Each of the 9 crystals that contain germanium in the table was calculated with PBEsol in the unnamed plane-wave code, and the table gives the resulting formation energy, mean nearest-neighbour distance and Young's modulus.

| crystal | structure | formation energy (eV/atom) | mean nearest-neighbour distance (Å) | Young's modulus (GPa) |
|---|---|---|---|---|
| ZrSi2GeO8 | Pm | -2.5667 | 1.839 | 359.1 |
| ZrHfGe2O8 | C2/m | -2.3945 | 1.933 | 211.5 |
| Si3GePb2C6 | P31m | 0.5736 | 1.954 | 285.5 |
| GeSn4C3 | P-43m | 0.7884 | 2.275 | 140.6 |
| Al2GeSe | I-42d | -0.3151 | 2.459 | 79.0 |
| Ti2Pd3MoGe3 | Amm2 | -0.5659 | 2.528 | 203.4 |
| Al4GeSb2Te | I-42m | -0.1329 | 2.544 | 73.1 |
| WGe2 | P6_222 | 0.0548 | 2.643 | 268.0 |
| CdAu2GeTe4 | I-42m | -0.0729 | 2.689 | 40.5 |

There is a general tendency for a higher Young's modulus to go with a smaller mean nearest-neighbour distance. A departure from this pattern is seen for WGe2 and GeSn4C3. Their Young's moduli are 268.0 GPa and 140.6 GPa, so WGe2 has the higher Young's modulus, but the mean nearest-neighbour distances are 2.643 Å and 2.275 Å, so the mean nearest-neighbour distance of WGe2 is larger. The highest Young's modulus in the table belongs to ZrSi2GeO8 (359.1 GPa), the lowest to CdAu2GeTe4 (40.5 GPa).